**Density of states near the Fermi level and maximum atomic spin moment of crystals that contain zinc**

Below you'll find 6 crystals that contain zinc with their density of states near the Fermi level and maximum atomic spin moment. These are calculated values. The method was WC, run in SIESTA. The geometries come from an earlier relaxation with PBE. That is not the method behind the values here. The mean atomic mass column comes straight from the formula, not from any calculation.

| crystal | mean atomic mass (u) | DOS within 0.2 eV of the Fermi level (states/eV per atom) | max. spin moment of an atom (μB) |
|---|---|---|---|
| MnZnTeSe (P3m1) | 82 | 0.3 | 4.45 |
| ZnCo (NiAs type) | 62 | 1.1 | 1.41 |
| Zn2CdCuO4 (Amm2) | 46 | 0.5 | 0.00 |
| Zn2CdNiO4 (Amm2) | 46 | 0.3 | 1.60 |
| Mn2ZnAu (P4/mmm) | 93 | 0.6 | 3.75 |
| ZnFeNiSn (P4mm) | 75 | 0.8 | 2.46 |

- The largest maximum atomic spin moment belongs to MnZnTeSe, with 4.45 μB. The smallest belongs to Zn2CdCuO4, with 0.00 μB.
- Crystals with a larger maximum atomic spin moment mostly have a higher mean atomic mass as well. It is a tendency, not a strict rule.
- Compare MnZnTeSe with Mn2ZnAu. MnZnTeSe has the larger maximum atomic spin moment of the two, 4.45 μB against 3.75 μB. Its mean atomic mass is still lower, 82 u against 93 u.